**Grüneisen parameter and elastic constant C12 for a set of crystals that contain indium**

The table below gives Grüneisen parameter and elastic constant C12 for 13 crystals that contain indium, calculated with PBEsol using Quantum ESPRESSO 7.5.

```
crystal   structure  Grüneisen parameter at 300 K  C12 (GPa)
YInAu2      Heusler                          2.43         97
ScInCu2     Heusler                          1.91         96
InTlS2         R-3m                          1.74         39
AlInP2         P3m1                          0.48         54
LiIn2Ir     Heusler                          2.02        106
Li2MgIn     Heusler                          1.52         27
GaInAs2       P-4m2                          0.70         27
AlIn2N3       P-3m1                          2.11        136
TiInAg2     Heusler                          2.21        118
Al3InAs4      P-43m                          0.56         52
YInAg2      Heusler                          2.18         82
Al3InP4       I-42m                          0.44         63
TiInAu2     Heusler                          2.74        143
```

Across the table, a larger Grüneisen parameter tends to go with a higher elastic constant C12. Li2MgIn and Al3InP4 go against this tendency. Li2MgIn has the larger Grüneisen parameter of the two (1.52 against 0.44), yet its elastic constant C12 (27 GPa) is lower than that of Al3InP4 (63 GPa).